**Band gaps for crystals of three elements**

For 12 crystals of three elements I ran PBEsol+D3(BJ) calculations in Quantum ESPRESSO 7.5. The table shows the resulting band gaps. The structures were relaxed beforehand with PBE, not with the method used for these values. I didn't compute the mean atomic mass. It is simply worked out from the formula. PBEsol+D3(BJ) usually gives smaller band gaps than experiment.

| crystal | structure | mean atomic mass (u) | band gap (eV) |
|---|---|---|---|
| GaIn3N4 | Pm | 58.78 | 0.000 |
| CsCuI3 | P6_3/mmc | 115.43 | 0.000 |
| Ga4P3N | P-43m | 48.23 | 0.000 |
| CdSiN2 | R3m | 42.13 | 0.000 |
| SiPbC2 | P3m1 | 64.83 | 0.233 |
| AlBAs2 | P-4m2 | 46.91 | 0.577 |
| AlGa2As3 | Imm2 | 65.20 | 0.613 |
| Ga2AsP | Cm | 61.34 | 0.737 |
| Al2AsP | Cm | 39.96 | 1.346 |
| Mg2PBr | P3m1 | 39.87 | 1.726 |
| CsPbCl3 | cubic perovskite | 89.29 | 2.069 |
| CsNaCl2 | R-3m | 56.70 | 4.457 |

Taking only the 3 crystals that contain caesium, the average band gap is 2.175 eV. The remaining crystals average 0.581 eV. For these entries the mean atomic mass and the band gap look unrelated, at least without a clear trend one way or the other.